Change in volume per atom and distance to the site's neighbours for point defects in crystals that contain selenium

Here we look at 18 point defects in crystals that contain selenium. For each one, the table gives the change in volume per atom and distance to the site's neighbours, calculated with MACE-MPA-0+D3(BJ) using MACE.

| crystal | crystal structure | defect | change in volume (%) | mean distance to neighbours (Å) |
|---|---|---|---|---|
| Sn3Se2S4 | P-3m1 | 25% I | 1.21 | 3.04 |
| PtSnSeS3 | P3m1 | I-doped, −0.8% biaxial strain in the (0001) plane, cell of 24 atoms | 2.41 | 3.02 |
| Ga4Se3S | P3m1 | 25% Pb | 4.16 | 2.91 |
| Mo2TeSe3 | P3m1 | Bi-doped, cell of 24 atoms | 1.30 | 2.83 |
| WSe2 | P6_3/mmc | Sb-doped, cell of 24 atoms | 3.01 | 2.69 |
| TiSnSe4 | P3m1 | Ga-doped, cell of 24 atoms | 0.53 | 2.66 |
| ZrSnSe2S2 | P3m1 | Sb-doped, cell of 24 atoms | 0.17 | 2.65 |
| Ga2Tl2TeSe3 | R3m | 16.7% Sb | 2.09 | 2.64 |
| Sn2Se3S | P-3m1 | 8.33% Nb | -0.52 | 2.63 |
| PtSnSe3S | Pm | 25% Al | -2.74 | 2.55 |
| WMoSe4 | P-3m1 | As-doped, cell of 36 atoms | -0.16 | 2.54 |
| Mo2TeSeS2 | P3m1 | As-doped, cell of 24 atoms | -1.10 | 2.54 |
| W2SeS3 | Cm | As-doped, cell of 36 atoms | 0.33 | 2.53 |
| Ga3InTeSe3 | P1 | Ge-doped, cell of 32 atoms | 0.21 | 2.51 |
| Ga3InSe4 | Cm | 16.7% Si | -1.81 | 2.43 |
| CdCu2GeSe4 | I-42m | As-doped, cell of 32 atoms | -0.27 | 2.41 |
| WMoSe3S | P3m1 | Cr-doped, cell of 24 atoms | 0.03 | 2.41 |
| Mo4TeSe5S2 | P3m1 | N-doped, cell of 36 atoms | -0.77 | 2.04 |

Of all the crystals in the table, Sn3Se2S4 with 25% I has the largest distance to the site's neighbours, 3.04 Å, and N-doped Mo4TeSe5S2 has the smallest, 2.04 Å. As a general tendency, the change in volume per atom is larger where the distance to the site's neighbours is larger. PtSnSe3S with 25% Al and Cr-doped WMoSe3S go against this. With 2.55 Å, PtSnSe3S with 25% Al has the larger distance to the site's neighbours (for Cr-doped WMoSe3S it is 2.41 Å), but the change in volume per atom of PtSnSe3S with 25% Al, -2.74 %, is smaller than that of Cr-doped WMoSe3S, 0.03 %. Here is one more case that breaks the pattern. The distance to the site's neighbours is larger for Sn2Se3S with 8.33% Nb (2.63 Å) than for Ge-doped Ga3InTeSe3 (2.51 Å), yet the change in volume per atom of Sn2Se3S with 8.33% Nb, -0.52 %, is smaller than the 0.21 % found for Ge-doped Ga3InTeSe3. A similar distance to the site's neighbours does not mean a similar change in volume per atom: PtSnSe3S with 25% Al and As-doped W2SeS3 have 2.55 Å and 2.53 Å, but -2.74 % and 0.33 %. If you take only the 6 crystals that contain tin, their distance to the site's neighbours averages 2.76 Å, compared with 2.54 Å for the rest.